# Table of elastic constant C44, elastic constant C13 and Young's modulus for crystals that contain selenium

I calculated the elastic constant C44, elastic constant C13 and Young's modulus of 6 crystals that contain selenium with SG4, using VASP, and the table lists the results.

| crystal | C44 (GPa) | C13 (GPa) | Young's modulus (GPa) |
|---|---|---|---|
| Ga3CuP2Se2 (P-4m2) | 48 | 61 | 98 |
| InCu2BSe4 (I-4) | 38 | 67 | 79 |
| Ba2HfSe2S2 (I4/mmm) | 19 | 25 | 78 |
| GaHgSbSe (R3m) | 20 | 32 | 58 |
| Ga2TeSe2 (I4_1md) | 18 | 9 | 39 |
| ScCuSe2 (I-42d) | 4 | 63 | 16 |

The highest elastic constant C44 in the table belongs to Ga3CuP2Se2 (48 GPa), the lowest to ScCuSe2 (4 GPa). A higher elastic constant C44 mostly goes with a higher Young's modulus in this table. The Young's modulus of GaHgSbSe is lower than that of Ba2HfSe2S2 (58 GPa against 78 GPa), even though GaHgSbSe has the higher elastic constant C44 (20 GPa against 19 GPa).